### A table of band gap and mean nearest-neighbour distance for films that contain sulfur

We calculated the band gap and mean nearest-neighbour distance of 15 films that contain sulfur with PBEsol, using CP2K 2026.2, and collected the results in the table.

```
crystal         crystal structure                     film  band gap (eV)  mean nearest-neighbour distance (Å)
Sr3Pb2S5(001)                   –  15 Å, Pb at the surface          1.188                                2.891
PbS(110)                rock salt                   10.4 Å          0.000                                2.881
Pb4TeSe2S(100)               C2/m                    7.1 Å          0.215                                2.867
RbYS2(11-20)                 R-3m                    8.2 Å          2.388                                2.785
BaSnS2(010)                     –  12 Å, Ba at the surface          1.666                                2.727
BaCaSn2S4(010)                  –  12 Å, Ca at the surface          1.668                                2.691
YS(001)                         –   11 Å, Y at the surface          0.000                                2.690
SnPbSeS(11-20)                R3m                    6.4 Å          0.269                                2.666
Sr3Zn2S5(001)                   –  15 Å, Zn at the surface          0.232                                2.663
NiCuTeS(10-10)                  –    7 Å, S at the surface          0.000                                2.488
Li2Cu4S3(001)                   –   8 Å, Li at the surface          0.324                                2.327
Cu2GeSe2S(010)               Imm2                   11.5 Å          0.000                                2.285
Cu2S(001)                       –   8 Å, Cu at the surface          0.876                                2.213
Sn3S2O4(001)                    –    8 Å, S at the surface          0.768                                2.154
CsCSN(100)                   Pnma                    8.2 Å          4.124                                1.804
```

Among these crystals, CsCSN(100) has the smallest mean nearest-neighbour distance (1.804 Å) and Sr3Pb2S5(001) the largest (2.891 Å). Knowing the band gap of a crystal here tells you little about its mean nearest-neighbour distance.